# Crystals of space group Fd-3m: calculated elastic constant C11, Young's modulus and Poisson's ratio

In the table, calculated values of the elastic constant C11, Young's modulus and Poisson's ratio are given for 13 crystals of space group Fd-3m. The calculations were performed with MACE at the MACE-MPA-0 level.

| crystal | C11 (GPa) | Young's modulus (GPa) | Poisson's ratio |
|---|---|---|---|
| KRu2S6 | 51.43 | 12.8 | 0.4517 |
| CsAlSe2 | 28.39 | 11.2 | 0.4336 |
| KFe2S6 | 54.05 | 23.6 | 0.4191 |
| AuO2 | 122.73 | 84.5 | 0.3575 |
| Ta2Hg2O7 | 230.02 | 175.8 | 0.3059 |
| Sn3N4 | 235.05 | 203.3 | 0.2920 |
| Sn2Sb2O7 | 258.18 | 189.6 | 0.2884 |
| KTe2O6 | 159.63 | 125.0 | 0.2860 |
| Ta2Zn2O7 | 258.70 | 183.5 | 0.2808 |
| Lu2Hf2O7 | 359.11 | 266.0 | 0.2708 |
| NaTe2O6 | 138.11 | 124.6 | 0.2493 |
| MgNiO2 | 289.20 | 259.7 | 0.2411 |
| SnO2 | 109.95 | 114.0 | 0.2313 |

The Young's modulus ranges from 11.2 GPa for CsAlSe2 to 266.0 GPa for Lu2Hf2O7. The elastic constant C11 and the Young's modulus are found to rise together in most cases. A departure from this tendency is seen for Ta2Zn2O7 and Sn3N4. Although the elastic constant C11 of Ta2Zn2O7 (258.70 GPa) is higher than that of Sn3N4 (235.05 GPa), its Young's modulus is lower, at 183.5 GPa against 203.3 GPa. For the 3 entries that contain potassium, the Young's modulus averages 53.8 GPa. The remaining entries average 161.2 GPa.